# Distance to the site's neighbours, density of states near the Fermi level and substitution energy in a set of silicon-doped crystals that contain arsenic

For 9 silicon-doped crystals that contain arsenic, I computed the distance to the site's neighbours, density of states near the Fermi level and substitution energy with the unnamed plane-wave code at the r2SCAN level, and the results are collected in the following table.

```
crystal      crystal structure                      defect  mean distance to neighbours (Å)  DOS within 0.4 eV of the Fermi level (states/eV per atom)  substitution energy (eV)
Th4AsP3                  Im-3m  Si-doped, cell of 32 atoms                           3.0719                                                        0.7                      1.82
InAs                 rock salt  Si-doped, cell of 32 atoms                           2.8488                                                        0.5                      1.32
ZrAs                  P6_3/mmc  Si-doped, cell of 32 atoms                           2.6311                                                        0.3                      0.91
TaNbAsP                   Imm2  Si-doped, cell of 36 atoms                           2.5912                                                        0.2                      0.97
AlAs                 rock salt  Si-doped, cell of 32 atoms                           2.5865                                                        0.3                      1.05
In8As5N3                 I-4m2  Si-doped, cell of 32 atoms                           2.5792                                                        0.2                      1.57
GaB2Sb2As                 P3m1  Si-doped, cell of 24 atoms                           2.5246                                                        0.2                     −0.31
Ga2SbAs                    R3m  Si-doped, cell of 28 atoms                           2.4210                                                        0.1                      1.17
Al2Ga2AsPN2                 P2  Si-doped, cell of 32 atoms                           2.3615                                                        0.2                      2.31
```

A larger distance to the site's neighbours usually goes together with a higher density of states near the Fermi level in this table. Compared with Si-doped AlAs, Si-doped TaNbAsP has a larger distance to the site's neighbours, 2.5912 Å against 2.5865 Å. Its density of states near the Fermi level, however, is lower: 0.2 states/eV per atom for Si-doped TaNbAsP and 0.3 states/eV per atom for Si-doped AlAs. The mean distance to the site's neighbours is 2.4357 Å for the 3 crystals that contain gallium and 2.7181 Å for the others. The defect energies are for neutral defects, with atoms exchanged with the pure elements.